## Crystals of space group Cmmm: calculated maximum zone-centre phonon frequency without LO shift and volume per atom

The table below collects the calculated maximum zone-centre phonon frequency without LO shift and volume per atom of 14 crystals of space group Cmmm, obtained with PET-MAD-S 1.6 in UPET.

```
crystal    max. phonon at Γ, no LO shift (cm⁻¹)  volume per atom (Å³)
YAl2GaN4                                  770.5                10.234
ZrSiO4                                    861.9                10.268
ThMoB4                                    859.4                11.197
Al3Cu2Ir                                  340.0                13.107
Ta2O5                                     820.6                13.785
HfTiN                                     601.7                13.798
NbMo5                                     222.7                16.127
Al4CuPt                                   377.0                16.627
TaW                                       165.2                16.861
Ta2CuAgS6                                 422.3                19.966
Cd6Te5Se                                  139.9                27.407
ZnHg3Te4                                  183.6                27.545
W2MoSe9                                   267.6                31.463
PbBrCl                                    220.5                36.104
```

Between YAl2GaN4 and PbBrCl lies the full spread in volume per atom, from 10.234 Å³ to 36.104 Å³. A higher maximum zone-centre phonon frequency without LO shift is, for the most part, accompanied by a smaller volume per atom. One exception is W2MoSe9: its maximum zone-centre phonon frequency without LO shift is higher than that of TaW (267.6 cm⁻¹ against 165.2 cm⁻¹), yet its volume per atom, 31.463 Å³, is larger than that of TaW, 16.861 Å³.